# Crystals of two elements and their calculated volume per atom and density

The table lists the volume per atom and density of 12 crystals of two elements, calculated with MACE-MPA-0 in MACE.

| crystal | volume per atom (Å³) | density (g/cm³) |
|---|---|---|
| PbCl2 (fluorite) | 29.329 | 5.25 |
| VS2 (I-42d) | 24.566 | 2.59 |
| OsSe2 (rutile) | 20.638 | 9.34 |
| TbAl4 (Imma) | 19.044 | 4.65 |
| Ti3Si (P4_2/n) | 16.219 | 4.39 |
| TiMo5 (P4/mmm) | 15.770 | 9.26 |
| WMo4 (C2/m) | 15.743 | 11.97 |
| WP2 (Cmc2_1) | 14.601 | 9.32 |
| NiCu4 (C2/m) | 11.765 | 8.83 |
| HfBe5 (P6/mmm) | 10.178 | 6.08 |
| V2H (I4_1/amd) | 9.809 | 5.81 |
| Al2O3 (R-3c) | 8.737 | 3.88 |

Among the crystals listed, WMo4 has the highest density (11.97 g/cm³) and VS2 the lowest (2.59 g/cm³). The volume per atom and the density of these crystals do not appear to be related in any systematic way. For reference, density is the ratio of mean atomic mass to volume per atom. Expressed in u and Å³, this ratio is converted to g/cm³ by a factor of 1.6605.